### Lattice parameter c, band gap and mean nearest-neighbour distance of crystals of space group P3_121

This table lists the lattice parameter c, band gap and mean nearest-neighbour distance of 8 crystals of space group P3_121. The values were calculated with LDA in the unnamed plane-wave code. LDA tends to give band gaps below the measured values.

| crystal | c (Å) | band gap (eV) | mean nearest-neighbour distance (Å) |
|---|---|---|---|
| SnO2 | 6.0895 | 1.522 | 1.9420 |
| HfO2 | 6.6849 | 4.331 | 1.9251 |
| Te | 5.9275 | 0.000 | 2.8988 |
| BaCoO2 | 6.6475 | 0.000 | 2.0381 |
| SiO2 | 5.3657 | 5.827 | 1.6080 |
| SrCoO2 | 6.4491 | 0.000 | 1.9780 |
| GeO2 | 5.6143 | 3.497 | 1.7376 |
| Se | 5.1187 | 0.240 | 2.4417 |

The crystals SiO2 5.827 eV, GeO2 3.497 eV, SnO2 1.522 eV differ in only one element. This element moves down the group, and the band gap decreases each time. The mean nearest-neighbour distance and the band gap seem to move in opposite directions. There may be exceptions to this. One exception can be seen when Se is compared with SrCoO2. Se has the larger mean nearest-neighbour distance, 2.4417 Å against 1.9780 Å. But its band gap is larger, 0.240 eV against 0.000 eV. A similar mean nearest-neighbour distance does not mean a similar band gap. SnO2 and HfO2 show this with a mean nearest-neighbour distance of 1.9420 Å and 1.9251 Å, but a band gap of 1.522 eV and 4.331 eV.